Computed formation energy, reflectance at 589 nm and refractive index at 193 nm for a set of crystals of space group P4/mmm that contain tin

This table summarises the formation energy, reflectance at 589 nm and refractive index at 193 nm of 6 crystals of space group P4/mmm that contain tin. Each value comes from an r2SCAN calculation run in VASP 6.6.1.

```
crystal    formation energy (eV/atom)  reflectance at 589 nm (%)  refractive index at 193 nm
NbSnPb2O6                     −1.8806                        9.8                       2.430
SrCaSn2O6                     −2.4210                       10.6                       2.562
HfSnPb2O6                     −2.2119                       18.3                       2.333
Ni6PtSn                       −0.0981                       67.7                       1.443
Ca6SiSnO2                     −1.7257                       28.2                       1.089
Sr2ZrSnO6                     −3.0475                       11.5                       2.671
```

There is a broad tendency for a higher refractive index at 193 nm to go with a lower formation energy. NbSnPb2O6 and HfSnPb2O6 go against this tendency. NbSnPb2O6 has the higher refractive index at 193 nm (2.430 against 2.333), yet its formation energy is higher (−1.8806 eV/atom against −2.2119 eV/atom). Ni6PtSn tops the table for formation energy with −0.0981 eV/atom, while Sr2ZrSnO6 comes last with −3.0475 eV/atom.

Calculations of this kind do not show whether all of these crystals can be made, and some of them exist only on paper.